**Reflectance at 589 nm and volume per atom of crystals that contain tantalum**

We report here the reflectance at 589 nm and volume per atom of 11 crystals that contain tantalum, each calculated with PBEsol in GPAW.

| crystal | reflectance at 589 nm (%) | volume per atom (Å³) |
|---|---|---|
| Ta2ZnO6 (P4_2/mnm) | 17.61 | 11.5 |
| Y2TaNbO8 (P2) | 15.44 | 12.0 |
| TaAlPb2O6 (P4/mmm) | 22.54 | 12.2 |
| TaFePb2O6 (P4/mmm) | 22.52 | 12.5 |
| TaRuPb2O6 (P4/mmm) | 29.57 | 12.7 |
| TaTlF8 (Amm2) | 8.72 | 13.7 |
| TaP (I4_1md) | 46.56 | 15.5 |
| Ba2TaBiO6 (C2/m) | 19.45 | 15.6 |
| TaAg3 (P4/mmm) | 57.26 | 17.2 |
| TaAg (CsCl type) | 53.24 | 17.3 |
| Ta7Ag (Im-3m) | 61.87 | 17.4 |

Ta7Ag shows the highest reflectance at 589 nm in the set, 61.87 %, and TaTlF8 the lowest, 8.72 %. A larger volume per atom is, for most entries, accompanied by a higher reflectance at 589 nm. Exceptions do occur. TaTlF8 has a larger volume per atom than TaAlPb2O6 (13.7 Å³ against 12.2 Å³), yet its reflectance at 589 nm is lower (8.72 % against 22.54 %). The volume per atom hardly distinguishes TaP (15.5 Å³) from Ba2TaBiO6 (15.6 Å³), but the reflectance at 589 nm does, at 46.56 % and 19.45 %. Separating the 3 crystals that contain silver from the rest gives mean reflectances at 589 nm of 57.46 % and 22.80 %, respectively.